# Maximum atomic spin moment and change in volume per atom of point defects in crystals that contain manganese

Here you will find calculated values of the maximum atomic spin moment and change in volume per atom for 13 point defects in crystals that contain manganese. The calculations were done with PBE in the unnamed plane-wave code.

```
crystal      crystal structure                      defect  max. spin moment of an atom (μB)  change in volume (%)
V2MnFe                  P4/mmm                    12.5% Cr                               0.8                  0.02
MnFe2Ni7Pt2               Pmm2                    12.5% Cu                               3.5                 -0.08
LaMn2Si2                I4/mmm  Ga-doped, cell of 25 atoms                               2.0                  1.10
Mn5O8                     C2/m  Mo-doped, cell of 26 atoms                               3.6                  9.67
K2MnS2                    Ibam                    12.5% As                               4.0                  1.51
Mn3O4                 I4_1/amd   S-doped, cell of 28 atoms                               3.9                  3.85
Cs2MnTe2                  C2/c  Rb-doped, cell of 30 atoms                               4.1                 -0.75
Mn3NiTe4                  P2/m                      25% Sb                               3.7                 -3.03
Mn2P                     P-62m   B-doped, cell of 27 atoms                               2.5                 -1.97
Mn2AlB2                   Cmmm  Ni-doped, cell of 25 atoms                               0.5                  0.34
MnFeNi5Pt                 Pmm2  Cu-doped, cell of 32 atoms                               3.4                 -1.06
TiMnP2                   P-3m1                    12.5% Se                               2.4                  2.18
MnP4                       P-1  Ge-doped, cell of 30 atoms                               0.3                  1.33
```

Mo-doped Mn5O8 has the largest change in volume per atom in this set, 9.67 %, while Mn3NiTe4 with 25% Sb has the smallest, -3.03 %. Comparing the change in volume per atom with the maximum atomic spin moment across the table, no clear pattern appears. The mean change in volume per atom is -1.39 % for the 3 crystals that contain nickel and 1.73 % for all the others.